Computed formation energy, density and mean nearest-neighbour distance of crystals of space group Cm that contain tellurium

We calculated the formation energy, density and mean nearest-neighbour distance of 12 crystals of space group Cm that contain tellurium with PBEsol in GPAW 26.7.0, and the table collects the results.

```
crystal	formation energy (eV/atom)	density (g/cm³)	mean nearest-neighbour distance (Å)
AlGa2In3Te6	-0.2613	6.600	2.920
Ge2Bi2Te5	-0.0978	7.112	2.870
CdHg2Te3	-0.2390	7.231	2.810
Zn2CdHg3Te6	-0.2662	6.965	2.704
ScNbSiGeTe8	-0.3827	6.428	2.698
MgZn2CdTe4	-0.4822	5.270	2.670
MgZnTe2	-0.5895	4.691	2.669
Sn4Te3S5	-0.2934	5.402	2.664
Ge2Sb2Te3S2	-0.0934	5.595	2.642
Mn2Cd2Te3Se	-0.1643	5.417	2.627
Ge3Sn2TeSe2S2	-0.2817	5.524	2.620
MoTeN3F3	-0.8037	3.217	1.670
```

A larger mean nearest-neighbour distance tends to go with a higher density in this table. For MgZnTe2 and Ge3Sn2TeSe2S2, the mean nearest-neighbour distance is 2.669 Å and 2.620 Å, and the density is 4.691 g/cm³ and 5.524 g/cm³. Here the crystal with the larger mean nearest-neighbour distance has the lower density, against the tendency.

Zn2CdHg3Te6 and MgZnTe2 have nearly the same mean nearest-neighbour distance, 2.704 Å and 2.669 Å, but clearly different densities, 6.965 g/cm³ and 4.691 g/cm³. The highest density belongs to CdHg2Te3, at 7.231 g/cm³. The lowest belongs to MoTeN3F3, at 3.217 g/cm³.